**Project table of crystals that contain cadmium with volume per atom and density**

This table holds the volume per atom and density for 6 crystals that contain cadmium. None of it is measured: the numbers were computed with CHGNet 0.3.0+D3(BJ), using the chgnet package. No calculation is needed for the mean atomic mass: it follows from the chemical formula.

| crystal | volume per atom (Å³) | mean atomic mass (u) | density (g/cm³) |
|---|---|---|---|
| CdTe (zinc blende) | 34.664 | 120 | 5.75 |
| Mg2ZnCdTe4 (P-42m) | 32.100 | 92 | 4.76 |
| Ba3Cd2As4 (C2/m) | 29.141 | 104 | 5.93 |
| Cd2SeS (P-4m2) | 26.894 | 84 | 5.18 |
| CdCu2SnSe4 (I-42m) | 24.326 | 84 | 5.75 |
| Cd2SnO4 (Pbam) | 12.964 | 58 | 7.46 |

On the whole, the volume per atom goes up as the mean atomic mass goes up. Expect some exceptions. An exception to watch for is Ba3Cd2As4. Its mean atomic mass of 104 u is above the 92 u of Mg2ZnCdTe4, and still its volume per atom (29.141 Å³) is smaller than that of Mg2ZnCdTe4 (32.100 Å³). The volume per atom ranges from 12.964 Å³ for Cd2SnO4 up to 34.664 Å³ for CdTe.